### Computed volume per atom and density for a set of crystals of space group C2

Listed below are the volume per atom and density of 8 crystals of space group C2, as calculated using PET-MAD-S 1.6 and the UPET code. The values of the mean atomic mass derive from the formula of each crystal, not from the calculations.

| crystal | volume per atom (Å³) | mean atomic mass (u) | density (g/cm³) |
|---|---|---|---|
| Cd2Pb2Sb3P | 33.78 | 129.43 | 6.36 |
| Cd2Sn2Sb3P | 32.27 | 107.31 | 5.52 |
| Cd2Ge2Sb3P | 28.96 | 95.79 | 5.49 |
| Mg5CdTe6 | 27.19 | 83.29 | 5.09 |
| Hf6Ta2Si2GeC | 17.02 | 131.14 | 12.80 |
| TiWSi2Ge2 | 14.42 | 72.19 | 8.31 |
| TiMoSi2Ge2 | 14.34 | 57.54 | 6.66 |
| TiVSi2Ge2 | 14.09 | 50.04 | 5.90 |

The mean atomic mass tends to be higher where the volume per atom is larger, although the trend is not strict. Not all crystals follow this pattern. The volume per atom is larger for Cd2Sn2Sb3P (32.27 Å³) than for Hf6Ta2Si2GeC (17.02 Å³), whereas the mean atomic mass of Cd2Sn2Sb3P (107.31 u) is lower than that of Hf6Ta2Si2GeC (131.14 u).

Some of the crystals considered here exist only on paper, and calculations of this type cannot show whether all of them can be made.